Using UPET 0.3.1 at the PET-OMAD-S level, we calculated the volume per atom, lattice parameter c and lattice parameter b of 9 crystals of space group Pmm2 that contain iodine. The results are tabulated below.

| crystal | volume per atom (Å³) | c (Å) | b (Å) |
|---|---|---|---|
| BaPbPI | 46.294 | 8.35 | 5.15 |
| SrCaPI | 41.279 | 7.29 | 4.81 |
| BaCaAsI | 46.444 | 7.44 | 5.10 |
| BaCaPI | 44.427 | 7.58 | 4.95 |
| BaCaIN | 32.716 | 7.74 | 4.25 |
| SrPbAsI | 45.272 | 8.27 | 5.04 |
| SrCaAsI | 43.183 | 7.21 | 4.92 |
| CuAuIBr | 27.138 | 6.06 | 4.26 |
| ZnHgPI | 27.965 | 6.18 | 4.42 |

- Sorting the table by volume per atom shows the lattice parameter c generally increasing as well, with some exceptions.
- Compare BaCaAsI with BaCaIN: the former has the larger volume per atom, at 46.444 Å³ against 32.716 Å³, but its lattice parameter c of 7.44 Å is smaller than the 7.74 Å of BaCaIN.
- The largest lattice parameter c in the table belongs to BaPbPI, at 8.35 Å, and the smallest to CuAuIBr, at 6.06 Å.
- Averaged over the 4 crystals that contain barium, the lattice parameter c is 7.78 Å. The remaining crystals average 7.00 Å.